Calculated data: band gap and mean nearest-neighbour distance of 8 films with (010) faces that contain selenium. Method: LDA. Program: CP2K.

```json
[
  {"crystal": "K3Se2Cl3O7(010)", "crystal structure": "–", "film": "8 Å, Se at the surface", "band gap (eV)": 2.3, "mean nearest-neighbour distance (Å)": 1.819},
  {"crystal": "Sn3Te2Se(010)", "crystal structure": "C2/m", "film": "19.7 Å", "band gap (eV)": 0.0, "mean nearest-neighbour distance (Å)": 2.924},
  {"crystal": "Sc2GeTe3Se(010)", "crystal structure": "Imm2", "film": "8.7 Å", "band gap (eV)": 0.2, "mean nearest-neighbour distance (Å)": 2.668},
  {"crystal": "Ge3TeSeS(010)", "crystal structure": "Cm", "film": "7.9 Å", "band gap (eV)": 0.8, "mean nearest-neighbour distance (Å)": 2.517},
  {"crystal": "ZnCdSe2(010)", "crystal structure": "Pmc2_1", "film": "21.6 Å", "band gap (eV)": 1.0, "mean nearest-neighbour distance (Å)": 2.466},
  {"crystal": "Zn3Hg2SeS4(010)", "crystal structure": "Imm2", "film": "4.0 Å", "band gap (eV)": 1.6, "mean nearest-neighbour distance (Å)": 2.287},
  {"crystal": "Cu2GeSe3(010)", "crystal structure": "Imm2", "film": "5.8 Å", "band gap (eV)": 0.0, "mean nearest-neighbour distance (Å)": 2.315},
  {"crystal": "SnPb4Se5(010)", "crystal structure": "R-3m", "film": "6.4 Å", "band gap (eV)": 0.0, "mean nearest-neighbour distance (Å)": 2.770}
]
```

Sn3Te2Se(010) has the largest mean nearest-neighbour distance in the table, 2.924 Å. K3Se2Cl3O7(010) has the smallest mean nearest-neighbour distance, 1.819 Å. Mean nearest-neighbour distance and band gap tend to move in opposite directions. Where the mean nearest-neighbour distance is larger, the band gap is mostly smaller. Compare Sc2GeTe3Se(010) with Cu2GeSe3(010). Sc2GeTe3Se(010) has the larger mean nearest-neighbour distance (2.668 Å against 2.315 Å), but its band gap is larger (0.2 eV against 0.0 eV).